Table of mean nearest-neighbour distance, net spin moment per atom, density of states near the Fermi level and surface energy: films with (111) faces

For this table we calculated the mean nearest-neighbour distance, net spin moment per atom, density of states near the Fermi level and surface energy of 12 films with (111) faces, using PBEsol as implemented in VASP.

| crystal | crystal structure | film | mean nearest-neighbour distance (Å) | net moment per atom (μB) | DOS within 0.2 eV of the Fermi level (states/eV per atom) | surface energy (J/m²) |
|---|---|---|---|---|---|---|
| Ni(111) | fcc | 8.0 Å | 2.428 | 0.645 | 1.76 | 2.290 |
| La2MnGa6(111) | Fm-3m | 5.1 Å | 2.613 | 0.206 | 0.68 | 1.260 |
| Ni3Pt(111) | Cu3Au type | 8.3 Å | 2.505 | 0.630 | 1.66 | 2.086 |
| Cs2IrCl6(111) | Fm-3m | 11.7 Å | 2.595 | 0.111 | 0.77 | 0.080 |
| Co3Mo(111) | Cu3Au type | 6.1 Å | 2.461 | 0.346 | 1.32 | 2.938 |
| FePd3(111) | Cu3Au type | 8.8 Å | 2.604 | 1.053 | 0.87 | 1.733 |
| VPt3(111) | Cu3Au type | 4.5 Å | 2.524 | 0.032 | 0.99 | 1.904 |
| Fe3Ni(111) | Cu3Au type | 6.1 Å | 2.454 | 2.116 | 1.15 | 2.556 |
| TiAg3(111) | Cu3Au type | 4.7 Å | 2.691 | 0.347 | 1.22 | 1.064 |
| Fe3W(111) | Cu3Au type | 6.2 Å | 2.488 | 0.779 | 1.27 | 3.122 |
| FeCo3(111) | Cu3Au type | 6.0 Å | 2.436 | 1.864 | 0.94 | 2.510 |
| Co(111) | fcc | 16.0 Å | 2.415 | 1.643 | 1.02 | 2.476 |

Of all entries, Co(111) has the smallest mean nearest-neighbour distance and TiAg3(111) the largest, at 2.415 Å and 2.691 Å respectively. The surface energy mostly runs against the mean nearest-neighbour distance: when the mean nearest-neighbour distance is larger, the surface energy is usually lower.

The trend does not hold for Fe3W(111) and Ni(111). Fe3W(111) has a larger mean nearest-neighbour distance than Ni(111) (2.488 Å and 2.428 Å). Its surface energy of 3.122 J/m² is still higher than the 2.290 J/m² of Ni(111). For Cs2IrCl6(111) and FePd3(111) the mean nearest-neighbour distance is almost the same (2.595 Å versus 2.604 Å), yet the surface energy of Cs2IrCl6(111) is 0.080 J/m² and that of FePd3(111) is 1.733 J/m².